Crystals of space group Cm: calculated band gaps

For 19 crystals of space group Cm, the band gaps were calculated with HSE06, using VASP. The results are given in the following table. The calculations used structures that had previously been relaxed with PBE. Values of the mean atomic mass were taken from the chemical formula and did not come from the calculations.

| crystal | mean atomic mass (u) | band gap (eV) |
|---|---|---|
| Ge2BiSbTe5 | 123.78 | 0.22 |
| Sr2Ge2As3Cl3 | 65.16 | 0.25 |
| Si5Ge8Sn3 | 67.35 | 0.63 |
| Ge6Sn3Te3Se2S4 | 81.16 | 0.66 |
| Ge5Te4S | 90.56 | 0.88 |
| Ga7InAs7P | 72.39 | 0.91 |
| Al3Ga3BiSb3As2 | 84.52 | 0.93 |
| AlGaSbAs | 73.35 | 1.12 |
| Si4Ge | 36.99 | 1.18 |
| Al2GaSbAs2 | 65.88 | 1.47 |
| Cs2SnI3BrCl2 | 101.78 | 1.58 |
| ScAlGa6In4N12 | 46.57 | 1.71 |
| AlGaIn2N4 | 47.80 | 1.80 |
| Al4In2As5P | 61.93 | 1.94 |
| Ge4SN4O | 39.46 | 3.73 |
| NiH4BrClO2 | 23.34 | 3.74 |
| ScAlN2 | 24.99 | 4.12 |
| Al2GaInO6 | 33.45 | 4.27 |
| ScAlO3 | 23.99 | 4.90 |

The band gap ranged from 0.22 eV for Ge2BiSbTe5 to 4.90 eV for ScAlO3. In most cases, a higher mean atomic mass was accompanied by a smaller band gap. This did not hold for Cs2SnI3BrCl2 and Sr2Ge2As3Cl3. The mean atomic mass of Cs2SnI3BrCl2, 101.78 u, exceeded that of Sr2Ge2As3Cl3, 65.16 u, but the band gap of Cs2SnI3BrCl2 was larger, at 1.58 eV against 0.25 eV. The tendency was also broken by Al3Ga3BiSb3As2, whose mean atomic mass of 84.52 u was higher than the 67.35 u of Si5Ge8Sn3, even though its band gap was larger, at 0.93 eV compared with 0.63 eV for Si5Ge8Sn3. The 4 crystals that contain oxygen had a mean band gap of 4.16 eV, against 1.29 eV for the others.